Listed below are 10 crystals that contain tin with their densities of states near the Fermi level, as obtained from PBE+rVV10L calculations in VASP 6.6.1. Prior to these calculations, all structures were relaxed with PBEsol. No calculation is required for the mean atomic mass, which is fixed by the formula.

```
crystal	structure	DOS within 0.2 eV of the Fermi level (states/eV per atom)	mean atomic mass (u)
LiMgSn	P6_3/mmc	0.4	49.98
SiSn	R3m	0.1	73.40
Sr3Zr3Sn2C2	P-4m2	0.6	79.80
SiGe3Sn4	P3m1	0.1	90.10
Ba3Zr3Sn2C2	P-4m2	0.6	94.71
In2Co3Pd3Sn2	Pmm2	0.9	96.31
CuAg2Sn	Pmn2_1	0.3	99.50
Cu2AuSn	Ama2	0.3	110.69
In5Sn	R32	0.5	115.47
Au5Sn	R32	0.3	183.93
```

From these values, no systematic dependence of the density of states near the Fermi level on the mean atomic mass can be identified.